Defect formation energy and outward shift of the neighbours for a set of point defects in crystals that contain nitrogen

Below are calculated defect formation energy and outward shift of the neighbours for 6 point defects in crystals that contain nitrogen. The calculations used PET-OMAD-S and ran in UPET 0.3.1.

| crystal | crystal structure | defect | defect formation energy (eV) | mean outward shift of neighbours (Å) |
|---|---|---|---|---|
| Hf5CN4 | R-3m | Hf vacancy (site 3 of 3), cell of 29 atoms | 5.05 | 0.086 |
| Zr2Hf2CN3 | P-6m2 | N vacancy (next to 6 Hf), cell of 31 atoms | 4.07 | 0.022 |
| TaNb3N4 | Pmm2 | N vacancy (next to 4 Nb and 2 Ta), cell of 31 atoms | 3.86 | 0.006 |
| Ti2TaWN2 | P4mm | N vacancy (next to 4 Ta, 1 Ti and 1 W), cell of 23 atoms | 2.54 | -0.083 |
| TiMoN2 | Pmm2 | Mo-on-Ti antisite, cell of 32 atoms | 2.40 | -0.003 |
| Hf3CN2 | P-3m1 | C-on-N antisite, +0.8% biaxial strain in the (0001) plane, cell of 24 atoms | 1.56 | -0.017 |

As a rule, the defect formation energy goes up with the outward shift of the neighbours. It is a tendency, not a law. The Mo-on-Ti antisite in TiMoN2 and the N vacancy in Ti2TaWN2 go against the trend. The outward shift of the neighbours is -0.003 Å for the Mo-on-Ti antisite in TiMoN2 and -0.083 Å for the N vacancy in Ti2TaWN2. But the defect formation energy is 2.40 eV for the Mo-on-Ti antisite in TiMoN2 and 2.54 eV for the N vacancy in Ti2TaWN2, so it is lower for the Mo-on-Ti antisite in TiMoN2. The Hf vacancy in Hf5CN4 has the largest outward shift of the neighbours in the table, at 0.086 Å. The N vacancy in Ti2TaWN2 has the smallest, at -0.083 Å. The 3 crystals that contain carbon have a mean outward shift of the neighbours of 0.030 Å. The others average -0.027 Å.